## Crystals that contain aluminium and their electron–phonon coupling constant and density

The table below lists the electron–phonon coupling constant and density of 17 crystals that contain aluminium. All values were calculated with r2SCAN in the unnamed plane-wave code.

```
crystal	structure	electron–phonon coupling λ	density (g/cm³)
Al2W3Mo3	R32	0.42	12.2
Ta2Al3Ir	P6_3/mmc	0.48	11.5
NbAlWC	P6_3mc	0.41	9.5
Al3NiCuIr	P4mm	0.18	8.6
Al4CoNi2Ir	Pmmm	0.24	8.2
AlCu2Ag	P4mm	0.30	8.0
Zr2AlSb3	P-4m2	0.37	7.0
Al4CoNi2Rh	Pmmm	0.23	6.7
Al3NiAg	P3m1	0.17	5.3
Al7Pt	Fm-3m	0.50	5.2
Al2Ru	P4/mmm	0.31	5.2
Al3Ni2	P-3m1	0.13	4.9
Ti3AlN2	P6_3/mmc	0.57	4.6
Ti3AlB	Pm-3m	0.36	3.9
BaAl4	I4/mmm	0.30	3.4
TiAl3	Pmmm	0.30	3.3
SrAl2	cubic Laves	0.42	3.3
```

The electron–phonon coupling constant and the density appear to vary independently of each other within this set. The electron–phonon coupling constant ranges from 0.13 for Al3Ni2 to 0.57 for Ti3AlN2.